## Results for crystals that contain oxygen: band gaps

Listed are 11 crystals that contain oxygen with their band gaps, as calculated by LDA in FLEUR MaX-R8.1. Structures relaxed previously with PBEsol were used for these calculations. Mean atomic masses were determined from the formulae and are not outputs of the calculations.

```
crystal,structure,band gap (eV),mean atomic mass (u)
Ca3PbO,Pm-3m,0.000,68.7
Zr2HfNbO8,Pmm2,0.000,48.5
SrFeO3,cubic perovskite,0.000,38.3
LaO,rock salt,0.000,77.5
SrMnO3,cubic perovskite,0.000,38.1
MgZn2CdO4,P3m1,0.482,41.4
PbTiO3,cubic perovskite,1.550,60.6
Mg5ZnO6,Cmmm,2.797,23.6
LaInO3,Pnma,2.832,60.3
SrZrO3,P4mm,3.323,45.4
ZrHfO4,Pban,4.139,55.6
```

A clear connection between the band gap and the mean atomic mass is not apparent in these data. The 3 crystals that contain zirconium have a mean band gap of 2.487 eV, the others one of 0.958 eV.